Effective electron mass and effective hole mass computed for crystals that contain cadmium

The table listed the effective electron mass and effective hole mass of 12 crystals that contain cadmium, calculated with LDA in SIESTA. Mean atomic masses were taken from the composition given by each formula and were not part of the calculated results.

```
crystal,structure,mean atomic mass (u),electron mass (mₑ),hole mass (mₑ)
BeCd2HgTe4,Pmm2,118.10,0.073,0.162
CdPbTe2,R3m,143.70,0.407,0.414
Zn2Cd2Te3Se,R3m,102.17,0.063,0.178
Cd4TeSe3,P-43m,101.77,0.044,0.121
Mg5CdTe6,C2,83.29,0.393,0.448
Cd5Te4Se,I-4,115.14,0.051,0.129
CdZnS2,P6_3mc,60.48,0.143,0.380
CdZnS2,P3m1,60.48,0.144,0.435
Cd4TeSe2S,Cm,95.91,0.059,0.153
Cd5HgTe6,P3m1,127.35,0.038,0.108
Cd4TeS3,Cm,84.18,0.090,0.234
Zn4CdSe2S3,R3m,62.81,0.136,0.341
```

No crystal in the table exceeded CdPbTe2 in effective electron mass, which came to 0.407 mₑ, and none fell below Cd5HgTe6, at 0.038 mₑ. Crystals with a larger effective hole mass tended to have a larger effective electron mass as well. Not every crystal followed this tendency. Zn2Cd2Te3Se, with an effective hole mass of 0.178 mₑ, had a larger effective hole mass than BeCd2HgTe4 (0.162 mₑ), yet its effective electron mass of 0.063 mₑ was smaller than the 0.073 mₑ of BeCd2HgTe4. Averaged over the 5 crystals that contain selenium, the effective electron mass was 0.071 mₑ, and over the rest 0.184 mₑ.